## Results for point defects in crystals that contain germanium, distance to the site's neighbours, substitution energy and change in volume per atom

For 11 point defects in crystals that contain germanium, the distance to the site's neighbours, substitution energy and change in volume per atom were computed with rev-vdW-DF2 in VASP 6.6.1. The table shows them.

```
crystal     crystal structure                      defect  mean distance to neighbours (Å)  substitution energy (eV)  change in volume (%)
Sc2Ge2Te5               P-3m1  Hf-doped, cell of 36 atoms                            2.926                     1.507                -0.484
GeSnSe4                  P2/m   P-doped, cell of 24 atoms                            2.541                     1.324                -3.675
Ge2SnTe2Se               P3m1  As-doped, cell of 24 atoms                            2.811                     0.864                -1.488
ScGe2SbTe5               P3m1  In-doped, cell of 36 atoms                            3.094                    -0.122                 0.808
GeBi2Te4                 R-3m  Al-doped, cell of 28 atoms                            2.938                    -0.184                -0.617
GeBiSbTe4                 R3m  Al-doped, cell of 28 atoms                            2.792                    -0.220                -0.684
GeSb2Te3S                 R3m  Cd-doped, cell of 28 atoms                            3.050                    -0.263                -0.951
ScGeSbTe4                 R3m  Ga-doped, cell of 28 atoms                            2.932                    -0.357                -0.693
Ge2SeS                 Pmn2_1  Sn-doped, cell of 32 atoms                            2.676                    -0.423                 1.166
GeSb2Te2S2                R3m  Mg-doped, cell of 28 atoms                            2.819                    -1.818                -2.006
GeSb2S4                   R3m  Ti-doped, cell of 28 atoms                            2.502                    -2.485                -1.731
```

For this set, the distance to the site's neighbours and the substitution energy appear unrelated. The substitution energy ranges from -2.485 eV for Ti-doped GeSb2S4 to 1.507 eV for Hf-doped Sc2Ge2Te5. Of the crystals, 4 contain sulfur. Their mean substitution energy is -1.247 eV, that of the others 0.402 eV.